# Results for crystals that contain gallium: transverse speed of sound, maximum zone-centre phonon frequency without LO shift and Poisson's ratio

Below are calculated values of the transverse speed of sound, maximum zone-centre phonon frequency without LO shift and Poisson's ratio for 9 crystals that contain gallium. The method is PET-MAD-S 1.6, and the program is UPET.

```json
[
  {"crystal": "AlGa2AsN2", "structure": "P3m1", "transverse speed of sound (km/s)": 3.281, "max. phonon at Γ, no LO shift (cm⁻¹)": 693, "Poisson's ratio": 0.31},
  {"crystal": "ScGa2In3N6", "structure": "Cm", "transverse speed of sound (km/s)": 3.274, "max. phonon at Γ, no LO shift (cm⁻¹)": 658, "Poisson's ratio": 0.31},
  {"crystal": "Al2GaSb2N", "structure": "Cm", "transverse speed of sound (km/s)": 2.718, "max. phonon at Γ, no LO shift (cm⁻¹)": 639, "Poisson's ratio": 0.28},
  {"crystal": "Al3Ga4As7", "structure": "R3m", "transverse speed of sound (km/s)": 2.954, "max. phonon at Γ, no LO shift (cm⁻¹)": 382, "Poisson's ratio": 0.25},
  {"crystal": "AlGaIn4Sb6", "structure": "Cm", "transverse speed of sound (km/s)": 2.072, "max. phonon at Γ, no LO shift (cm⁻¹)": 296, "Poisson's ratio": 0.28},
  {"crystal": "Ga6SbPSe4", "structure": "C2/m", "transverse speed of sound (km/s)": 2.108, "max. phonon at Γ, no LO shift (cm⁻¹)": 235, "Poisson's ratio": 0.30},
  {"crystal": "Ga2In4Sb3As3", "structure": "Cm", "transverse speed of sound (km/s)": 2.152, "max. phonon at Γ, no LO shift (cm⁻¹)": 227, "Poisson's ratio": 0.28},
  {"crystal": "Ga5InSb6", "structure": "P3m1", "transverse speed of sound (km/s)": 2.191, "max. phonon at Γ, no LO shift (cm⁻¹)": 221, "Poisson's ratio": 0.26},
  {"crystal": "ZnGaCuSb2", "structure": "Pmmm", "transverse speed of sound (km/s)": 1.264, "max. phonon at Γ, no LO shift (cm⁻¹)": 202, "Poisson's ratio": 0.42}
]
```

In this table, the Poisson's ratio and the maximum zone-centre phonon frequency without LO shift show no clear relation. The Poisson's ratio ranges from 0.25 for Al3Ga4As7 to 0.42 for ZnGaCuSb2.